**Crystals of space group P4/mmm that contain selenium: mean nearest-neighbour distance and lattice parameter c**

Calculated values of mean nearest-neighbour distance and lattice parameter c follow for 6 crystals of space group P4/mmm that contain selenium. Method: LDA. Program: the unnamed code. Unlike the other columns, mean atomic mass is not a calculated value. It is set by the formula.

\begin{tabular}{lrrr}
\hline
crystal & mean nearest-neighbour distance (Å) & c (Å) & mean atomic mass (u) \\
\hline
GeSnPb2Se4 & 2.950 & 5.9009 & 115.20 \\
Mg4Sb2Se & 2.791 & 5.5662 & 59.96 \\
Mg4As2Se & 2.652 & 5.2921 & 46.58 \\
Mg4P2Se & 2.598 & 5.1834 & 34.02 \\
Mg4Bi2Se & 2.845 & 5.6779 & 84.88 \\
Ge2SnPbSe4 & 2.888 & 5.7766 & 98.38 \\
\hline
\end{tabular}

Every crystal holds the same rank in mean atomic mass as in lattice parameter c. Mg4P2Se 5.1834 Å, Mg4As2Se 5.2921 Å, Mg4Sb2Se 5.5662 Å, Mg4Bi2Se 5.6779 Å: one element steps down its group, and the lattice parameter c goes up at every step. GeSnPb2Se4 has the largest lattice parameter c in the table, at 5.9009 Å. Mg4P2Se has the smallest, at 5.1834 Å.